Elastic constant C44 and mean nearest-neighbour distance for a set of crystals that contain aluminium

Below are calculated values of the elastic constant C44 and mean nearest-neighbour distance for 14 crystals that contain aluminium. The method is MEAM, and the program is LAMMPS.

| crystal | structure | C44 (GPa) | mean nearest-neighbour distance (Å) |
|---|---|---|---|
| MgAl | R-3m | 25.98 | 3.008 |
| AlPd8 | I4/mmm | 66.07 | 2.669 |
| Al4Co | R-3m | 48.61 | 2.584 |
| Al3Co | P4/mmm | 51.84 | 2.584 |
| Al3Co | P-6m2 | 45.27 | 2.565 |
| AlPt | P2_13 | 58.05 | 2.563 |
| AlNi | R-3m | 119.26 | 2.532 |
| AlNi | CsCl type | 122.84 | 2.492 |
| Al5CoNi4 | P4/mmm | 118.15 | 2.479 |
| Al3Fe4 | I4/mmm | 66.79 | 2.479 |
| AlCo | CsCl type | 139.29 | 2.476 |
| Al5Co4Ni | P4/m | 136.77 | 2.470 |
| AlN | rock salt | 270.92 | 2.046 |
| AlN | zinc blende | 98.17 | 1.890 |

The elastic constant C44 of AlN (rock salt) is 270.92 GPa, the highest in the table. The elastic constant C44 of MgAl is 25.98 GPa, the lowest. As a tendency, the elastic constant C44 is lower in crystals whose mean nearest-neighbour distance is larger. This does not hold for every pair. The tendency fails for AlPd8 and Al3Co (P-6m2). Of the two, AlPd8 has the larger mean nearest-neighbour distance, with 2.669 Å against 2.565 Å. But the elastic constant C44 of AlPd8 is higher: 66.07 GPa against 45.27 GPa.